Density and mean nearest-neighbour distance in crystals that contain tantalum, calculated values

Below are 13 crystals that contain tantalum. The columns give their density and mean nearest-neighbour distance. These values come from r2SCAN calculations in VASP 6.6.1. The column for mean atomic mass needs no calculation. It follows directly from the formula.

| crystal | density (g/cm³) | mean nearest-neighbour distance (Å) | mean atomic mass (u) |
|---|---|---|---|
| TaVO5 (P-1) | 6.68 | 1.7994 | 45 |
| TaVO5 (Pm) | 5.97 | 1.8190 | 45 |
| TaV2N3 (Cm) | 9.58 | 2.0703 | 54 |
| TaCrN (P4/nmm) | 12.37 | 2.1072 | 82 |
| TaV2CN2 (Amm2) | 9.33 | 2.1234 | 54 |
| Ta2Nb3VC6 (C2/m) | 9.70 | 2.1843 | 64 |
| TaClF3 (cubic perovskite) | 6.84 | 2.1919 | 55 |
| Ta3NbN4 (C2/m) | 13.48 | 2.2057 | 86 |
| TiTaNb2C4 (P2/m) | 8.75 | 2.2117 | 58 |
| Ti2Ta5SiC6 (R3m) | 11.10 | 2.2274 | 79 |
| Ta3VS10 (Amm2) | 3.91 | 2.2333 | 65 |
| TaCo6Mo (P-6m2) | 11.46 | 2.4594 | 79 |
| TaNbCo3Ru3 (P4mm) | 11.87 | 2.5944 | 94 |

The mean nearest-neighbour distance ranges from 1.7994 Å to 2.5944 Å. The low end is TaVO5 (P-1). The high end is TaNbCo3Ru3. The mean atomic mass mostly grows with the mean nearest-neighbour distance. A few crystals may break this pattern. Compare TiTaNb2C4 with TaCrN. The mean nearest-neighbour distance is larger for TiTaNb2C4, at 2.2117 Å against 2.1072 Å. The mean atomic mass of TiTaNb2C4, 58 u, is nevertheless lower than that of TaCrN, 82 u. Ta3VS10 and Ta3NbN4 likewise go against the tendency. The mean nearest-neighbour distance of Ta3VS10 (2.2333 Å) is larger than that of Ta3NbN4 (2.2057 Å). Even so, the mean atomic mass of Ta3VS10 (65 u) is lower than that of Ta3NbN4 (86 u). TiTaNb2C4 and Ti2Ta5SiC6 have nearly the same mean nearest-neighbour distance, 2.2117 Å and 2.2274 Å. Their mean atomic mass differs clearly, 58 u against 79 u.